Here are 6 crystals of space group Pmn2_1 with their Young's modulus, minimum optical phonon frequency and lattice parameter a, calculated with SevenNet-0+D3(BJ) using SevenNet 0.13.0.

\begin{tabular}{lrrr}
\hline
crystal & Young's modulus (GPa) & min. optical phonon at Γ (cm⁻¹) & a (Å) \\
\hline
ZrGeO4 & 239 & 97.22 & 3.107 \\
GePbO4 & 163 & 68.54 & 3.168 \\
AlAuSe2 & 40 & 30.12 & 3.814 \\
Sb2SeSI2 & 21 & 24.20 & 4.069 \\
MgZnSe2 & 50 & 54.99 & 4.084 \\
BiSbS2I2 & 24 & 27.18 & 4.091 \\
\hline
\end{tabular}

The highest minimum optical phonon frequency belongs to ZrGeO4 (97.22 cm⁻¹), while Sb2SeSI2 has the lowest (24.20 cm⁻¹). The order by Young's modulus and the order by minimum optical phonon frequency are identical here, for every crystal. A mean minimum optical phonon frequency of 36.44 cm⁻¹ holds for the 3 crystals that contain selenium, compared with 64.31 cm⁻¹ for the others.